Crystals that contain selenium and their band gap and density

The following table contains calculated values: the band gap and density of 10 crystals that contain selenium, obtained with PBE in Quantum ESPRESSO 7.5.

| crystal | structure | band gap (eV) | density (g/cm³) |
|---|---|---|---|
| Na2Se | antifluorite | 2.0 | 2.6 |
| GeSe2 | I-42d | 1.6 | 4.3 |
| Mg5HgTe4Se2 | P3m1 | 0.6 | 4.3 |
| AgSbSe2 | P3m1 | 0.6 | 5.2 |
| Pb5Te3Se2 | R3m | 0.5 | 6.0 |
| Na2Li2Se3S | P3m1 | 0.5 | 3.1 |
| YSe | rock salt | 0.0 | 5.8 |
| Cu2AuAsSe3S | Cm | 0.0 | 6.1 |
| In3Au5Se4 | C2/m | 0.0 | 8.4 |
| Cd2Hg6Te6SeS | Pm | 0.0 | 6.9 |

In3Au5Se4 shows the highest density in the table (8.4 g/cm³), while the lowest belongs to Na2Se (2.6 g/cm³). The band gap and the density tend to move in opposite directions: where the band gap is larger, the density is usually lower. An exception is AgSbSe2. Its band gap of 0.6 eV exceeds the 0.5 eV of Na2Li2Se3S, but its density, 5.2 g/cm³, is higher than that of Na2Li2Se3S, 3.1 g/cm³. Some of these crystals exist only on paper, and calculations of this kind do not show whether all of them can be made.